## Computed volume per atom and density for crystals of two elements

For 14 crystals of two elements, the volume per atom and density have been calculated with PBE, using the unnamed code. The results are collected in the table below. The mean atomic mass is included for reference. It is obtained from the formula and does not depend on the calculations.

| crystal | volume per atom (Å³) | density (g/cm³) | mean atomic mass (u) |
|---|---|---|---|
| Re2W (cubic Laves) | 15.9 | 19.4 | 185.42 |
| Hg3W (Im-3m) | 23.8 | 13.7 | 196.40 |
| CoRu5 (P-6m2) | 13.4 | 11.7 | 94.05 |
| TaTe (rock salt) | 23.1 | 11.1 | 154.27 |
| HfO2 (P2_1/c) | 11.8 | 9.8 | 70.16 |
| CoSn3 (Cu3Au type) | 22.7 | 7.6 | 103.77 |
| LaTe4 (P4mm) | 37.0 | 5.8 | 129.86 |
| InP (P6_3/mmc) | 21.7 | 5.6 | 72.90 |
| PbSe (Fmm2) | 58.5 | 4.1 | 143.09 |
| V4Si (P6/mmm) | 19.0 | 4.0 | 46.37 |
| Be2As (R-3m) | 13.2 | 3.9 | 30.98 |
| Sc3H2 (P-3m1) | 14.4 | 3.2 | 27.38 |
| Al2Cu (P4/m) | 24.0 | 2.7 | 39.17 |
| CsRb2 (cubic Laves) | 102.1 | 1.6 | 101.28 |

The table shows a tendency for density and mean atomic mass to increase together, though not without exceptions. The comparison of CoRu5 with PbSe runs against this tendency. Although the density of CoRu5 is higher, at 11.7 g/cm³ compared with 4.1 g/cm³, its mean atomic mass of 94.05 u is lower than the 143.09 u of PbSe. Although the atoms of PbSe are heavier, it is the less dense of the two because they take up more room, with a volume per atom of 58.5 Å³ against 13.4 Å³ for CoRu5. The tendency is not followed by V4Si and CsRb2 either. For V4Si the density is 4.0 g/cm³ and for CsRb2 it is 1.6 g/cm³, so that V4Si has the higher density. Its mean atomic mass, however, is lower: 46.37 u for V4Si against 101.28 u for CsRb2. The lower density of CsRb2 relative to V4Si, despite its heavier atoms, is explained by its volume per atom of 102.1 Å³, compared with 19.0 Å³ for V4Si. The density ranges from 1.6 g/cm³ for CsRb2 to 19.4 g/cm³ for Re2W.